Listed below are the minimum direct gaps of 14 crystals that contain oxygen, as calculated with revTPSS using VASP 6.6.1. Prior to these calculations, all structures had been relaxed with PBE. Mean atomic masses were obtained from the chemical formulas rather than from the calculations.

```
crystal	mean atomic mass (u)	minimum direct gap (eV)
LiAlO2 (P4_12_12)	16.5	4.616
Ba2ZrSnO6 (P4/mmm)	58.1	2.465
SiO2 (Ima2)	20.0	6.194
ZrSiO4 (I4_1/amd)	30.6	4.940
AlAsO4 (P3_121)	27.7	4.041
LiBiO3 (R-3c)	52.8	0.703
Sr2ZrTiO6 (Pmm2)	41.0	2.961
WMoO6 (P4/mmm)	47.0	0.230
BaTi2PbO6 (P4mm)	53.6	2.389
Mg3ZnO4 (Pm-3m)	25.3	3.195
TiO2 (Pbcn)	26.6	2.733
LuSc3Al2Ga2O12 (R3)	34.8	4.477
Ca2Li2Mg2O5 (P-3m1)	20.2	4.331
Ba2TiSnO6 (Pmm2)	53.7	2.346
```

The minimum direct gap is largest for SiO2 (6.194 eV) and smallest for WMoO6 (0.230 eV). Where the minimum direct gap is larger, the mean atomic mass is mostly lower. One deviation from the trend is found when Ba2ZrSnO6 is compared with WMoO6: with a larger minimum direct gap (2.465 eV against 0.230 eV), Ba2ZrSnO6 nevertheless has a mean atomic mass that is higher (58.1 u against 47.0 u). When the crystals are divided according to whether they contain aluminium, the mean minimum direct gap is 4.378 eV for the 3 that do and 2.953 eV for those that do not.